For 13 crystals that contain tellurium, I calculated the Young's modulus and density with WC as implemented in GPAW 26.7.0. The results are collected in the following table.

| crystal | Young's modulus (GPa) | density (g/cm³) |
|---|---|---|
| HgTe (zinc blende) | 37.2 | 7.9 |
| HgTe (wurtzite) | 36.4 | 7.9 |
| LaTe (rock salt) | 63.8 | 6.8 |
| CdTe (wurtzite) | 37.6 | 5.9 |
| ZnTe (wurtzite) | 62.0 | 5.8 |
| ZnTe (zinc blende) | 63.1 | 5.8 |
| BeTe (wurtzite) | 98.7 | 5.1 |
| SrTe (rock salt) | 54.5 | 5.0 |
| Sr2TeSe (P4/mmm) | 61.8 | 4.8 |
| AlGaTeSeS (Cc) | 43.8 | 4.2 |
| MgTe (wurtzite) | 29.8 | 3.8 |
| MgTe (zinc blende) | 31.1 | 3.8 |
| Al2TeSeS (Cc) | 44.7 | 3.7 |

In this set, the Young's modulus is highest for BeTe and lowest for MgTe (wurtzite). Within this set, the Young's modulus and the density vary without any evident connection. For HgTe (zinc blende) and CdTe I obtain nearly equal Young's moduli (37.2 GPa and 37.6 GPa) but distinctly different densities, namely 7.9 g/cm³ and 5.9 g/cm³. Replacing one element by the elements below it in the same group lowers the Young's modulus at every step, as the series ZnTe (wurtzite) 62.0 GPa, CdTe 37.6 GPa, HgTe (wurtzite) 36.4 GPa shows.